## Table of mean nearest-neighbour distance and surface energy for films that contain molybdenum

Listed below are the mean nearest-neighbour distance and surface energy of 12 films that contain molybdenum. All values were calculated with MACE-MPA-0 using MACE.

| crystal | crystal structure | film | mean nearest-neighbour distance (Å) | surface energy (J/m²) |
|---|---|---|---|---|
| HfMoAs4(010) | Cm | 6.7 Å | 2.5502 | 1.28 |
| Ni3Mo(100) | Pmmn | 4.2 Å | 2.4855 | 2.04 |
| Al3Ru4Mo(100) | I4/mmm | 10.6 Å | 2.5838 | 2.41 |
| W2MoSi6(100) | C2/m | 11.8 Å | 2.5014 | 2.34 |
| WMoN(100) | I-4m2 | 8.5 Å | 2.0973 | 1.94 |
| MoP2(010) | Cmc2_1 | 5.6 Å | 2.2997 | 1.20 |
| MoSiGe(110) | C2/m | 9.0 Å | 2.5736 | 1.87 |
| FeMoP(100) | Pnma | 11.8 Å | 2.3010 | 2.69 |
| MoB(001) | Cmcm | 10.7 Å | 2.0521 | 3.36 |
| TaMo2(110) | Fmmm | 5.3 Å | 2.5811 | 3.07 |
| WMoN2(100) | Imm2 | 4.3 Å | 2.0250 | 2.09 |
| ZrMoN2(11-20) | P-6m2 | 4.5 Å | 2.0941 | 1.42 |

No systematic connection between the surface energy and the mean nearest-neighbour distance can be made out from the values listed. The largest mean nearest-neighbour distance in the table is found for Al3Ru4Mo(100) (2.5838 Å), the smallest for WMoN2(100) (2.0250 Å).